The following table gives density of states near the Fermi level and formation energy for 9 crystals of space group P3m1, as calculated by CP2K at the PBE level. The mean atomic mass listed for each crystal follows directly from its formula.

```
crystal     mean atomic mass (u)  DOS within 0.2 eV of the Fermi level (states/eV per atom)  formation energy (eV/atom)
Si4GeSnC4                   35.2                                                       0.14                       0.329
CoPdRuSi6                   48.3                                                       0.33                      -0.315
NbAlW3N5                    74.1                                                       0.40                      -0.444
LaTiO3                      47.0                                                       0.44                      -2.817
AuSn2SbS5                   79.6                                                       0.46                      -0.170
In2CuSn                    103.0                                                       0.48                       0.117
TaVMoC3                     60.6                                                       0.56                      -0.363
NiPdBiSb                   124.0                                                       0.59                      -0.157
HfTa3As2C2                 111.9                                                       0.79                      -0.332
```

In most cases, the higher the mean atomic mass, the higher the density of states near the Fermi level. AuSn2SbS5 departs from the tendency relative to TaVMoC3: mean atomic mass 79.6 u against 60.6 u, density of states near the Fermi level 0.46 states/eV per atom against 0.56 states/eV per atom. Its density of states near the Fermi level is thus lower although its mean atomic mass is higher.